## Table of distance to the site's neighbours and change in volume per atom for point defects in crystals that contain indium

For 11 point defects in crystals that contain indium, the table gives the distance to the site's neighbours and change in volume per atom as calculated with PBE in Quantum ESPRESSO 7.5.

```
crystal      crystal structure                      defect  mean distance to neighbours (Å)  change in volume (%)
InCu3O2                     P2                     12.5% N                            1.838                 -6.43
InBPN                      R3m                       25% S                            2.176                  1.84
Sc7InN8                   P2/m                    7.14% Zr                            2.254                  0.24
Ga3In3As5P                P3m1                       20% C                            2.287                 -8.60
InCuO2                P6_3/mmc  Cd-doped, cell of 32 atoms                            2.314                  0.79
In2TeC                     R3m   N-doped, cell of 28 atoms                            2.331                  0.40
In4AsN3                  P-43m   P-doped, cell of 32 atoms                            2.568                  3.03
Ga2In3As2P3                 Cm   S-doped, cell of 30 atoms                            2.619                  1.30
In4Sb3P                  P-43m                    6.25% Zn                            2.626                 -1.73
In2Pt             antifluorite  Al-doped, cell of 24 atoms                            2.669                 -1.30
InAg3                    P-6m2                    16.7% Au                            3.013                 -0.11
```

In this table, the distance to the site's neighbours and the change in volume per atom show no clear relation. The 3 crystals that contain nitrogen have a mean change in volume per atom of 1.70 %. The others have a mean of -1.96 %.